Crystals of three elements: band gap and effective hole mass

The table lists band gap and effective hole mass for 6 crystals of three elements. I calculated all values with PBEsol+D3 in GPAW. All structures had been relaxed with HSE06 first.

| crystal | structure | band gap (eV) | hole mass (mₑ) |
|---|---|---|---|
| GaCuS2 | I-42d | 0.7 | 0.4 |
| Al5Sb3Te3 | Pmm2 | 0.8 | 0.6 |
| AlCuTe2 | I-42d | 1.0 | 0.3 |
| Al3InP4 | Amm2 | 1.3 | 0.3 |
| Al3GaP4 | Amm2 | 1.5 | 0.3 |
| BaLi2O2 | I4_1/amd | 2.7 | 1.1 |

There is no obvious link between the effective hole mass and the band gap in these data. PBEsol+D3 tends to give band gaps below the measured values.